**A table of density, longitudinal speed of sound and bulk modulus for crystals of space group Immm**

Using SevenNet-l3i5 as implemented in SevenNet, we computed the density, longitudinal speed of sound and bulk modulus of 17 crystals of space group Immm, and the table shows them side by side.

| crystal | density (g/cm³) | longitudinal speed of sound (km/s) | bulk modulus (GPa) |
|---|---|---|---|
| Co2Ir | 14.24 | 5.2 | 225 |
| Hf3V2N5 | 10.94 | 5.8 | 248 |
| CoMo3 | 9.81 | 5.5 | 241 |
| Hf3WO8 | 9.23 | 5.6 | 198 |
| AlMo3 | 8.37 | 5.8 | 215 |
| Hf3TiO8 | 8.06 | 6.5 | 212 |
| Ca2Hf4ZnSnO12 | 7.53 | 6.1 | 169 |
| RuGe3O8 | 6.14 | 7.7 | 212 |
| Zr2NbO6 | 6.12 | 7.8 | 265 |
| WSi3O8 | 5.97 | 8.1 | 241 |
| AlGaIn2Te3Se | 5.87 | 3.3 | 38 |
| SiGe2SnO8 | 5.81 | 7.7 | 196 |
| Y3Sb2As | 5.72 | 4.3 | 65 |
| Zr2GeSnO8 | 5.66 | 7.3 | 191 |
| TiSiSn2O8 | 5.59 | 7.7 | 198 |
| La2ScS3 | 5.10 | 5.1 | 90 |
| Mg2SnS3 | 3.60 | 5.2 | 59 |

No other crystal in the table reaches the density of Co2Ir, 14.24 g/cm³, and none falls below that of Mg2SnS3, 3.60 g/cm³. Crystals with a higher bulk modulus tend to have a higher density as well. The rule does not hold for every pair. WSi3O8 has a higher bulk modulus than Hf3WO8 (241 GPa against 198 GPa), yet a lower density (5.97 g/cm³ against 9.23 g/cm³). Zr2NbO6 and Co2Ir likewise do not follow the rule. The bulk modulus of Zr2NbO6 is 265 GPa and thus higher than that of Co2Ir at 225 GPa, whereas the density of Zr2NbO6, 6.12 g/cm³, is lower than that of Co2Ir, 14.24 g/cm³. A mean density of 5.64 g/cm³ for the 5 crystals that contain tin stands against 7.96 g/cm³ for all the others.